### Films with (010) faces that contain molybdenum: work function, density of states near the Fermi level and surface energy

We report here the work function, density of states near the Fermi level and surface energy of 10 films with (010) faces that contain molybdenum, each calculated with PBE in CP2K.

```
crystal          crystal structure    film  work function (eV)  DOS within 0.2 eV of the Fermi level (states/eV per atom)  surface energy (J/m²)
W4Mo(010)                     Fmmm   6.8 Å                 4.9                                                        0.9                    3.3
W2Mo(010)                     Fmmm  11.3 Å                 4.8                                                        0.7                    3.2
WMo2(010)                     Fmmm  11.2 Å                 4.6                                                        0.8                    2.9
TaMo(010)                     Cmmm  11.7 Å                 4.7                                                        0.8                    2.6
W2MoSi6(010)                  Fmmm  15.7 Å                 4.6                                                        0.3                    2.5
AlMo3(010)                    Immm   6.6 Å                 4.8                                                        0.9                    2.4
WMo3Si8(010)                  Immm  11.8 Å                 4.5                                                        0.4                    2.4
TiMo2(010)                    Fmmm   9.1 Å                 4.6                                                        1.1                    2.4
W2MoSi4Ge2(010)               Imm2  19.6 Å                 5.0                                                        0.4                    2.2
WMoSi2Ge2(010)                Cmmm   4.0 Å                 4.6                                                        1.1                    1.7
```

Comparing the density of states near the Fermi level with the surface energy across the table reveals no clear trend. Averaged over the 4 crystals that contain silicon, the density of states near the Fermi level is 0.6 states/eV per atom. The remaining ones average 0.9 states/eV per atom.